## Computed maximum atomic spin moment and density of states near the Fermi level in films with (110) faces

Here are the maximum atomic spin moment and density of states near the Fermi level I got for 12 films with (110) faces. All values were calculated in FLEUR with PBE. The structures were not relaxed in these runs, as that had already been done with PBEsol.

```
crystal         crystal structure                     film  max. spin moment of an atom (μB)  DOS within 0.2 eV of the Fermi level (states/eV per atom)
MnGa(110)                  P4/mmm                    5.7 Å                              3.13                                                        0.8
Fe2PdPt(110)                 Pmmm                    6.5 Å                              3.04                                                        0.8
HfFeCo2(110)                    –   9 Å, Fe at the surface                              2.94                                                        0.8
Mn2CdSi(110)               P4/mmm                    7.7 Å                              2.79                                                        0.7
Fe3Co5Mo2(110)                  –  10 Å, Mo at the surface                              2.72                                                        1.1
Fe(110)                       bcc                    3.9 Å                              2.53                                                        1.1
CoPt(110)                  P4/mmm                   11.3 Å                              2.02                                                        1.3
Co4PdIr(110)                    –   7 Å, Ir at the surface                              1.89                                                        1.2
Co4AgPd(110)                    –   7 Å, Ag at the surface                              1.87                                                        0.9
Co(110)                       fcc                    6.1 Å                              1.86                                                        1.2
Nb2CrFe(110)               P4/mmm                    8.6 Å                              1.28                                                        0.9
Ti2W3(110)                      –  11 Å, Ti at the surface                              0.00                                                        1.3
```

The density of states near the Fermi level and the maximum atomic spin moment tended to move in opposite directions: where the density of states near the Fermi level was higher, the maximum atomic spin moment was mostly smaller. One exception was CoPt(110): its density of states near the Fermi level was higher than that of Nb2CrFe(110) (1.3 states/eV per atom against 0.9 states/eV per atom), yet its maximum atomic spin moment was larger (2.02 μB against 1.28 μB). The maximum atomic spin moment ranged from 0.00 μB for Ti2W3(110) up to 3.13 μB for MnGa(110).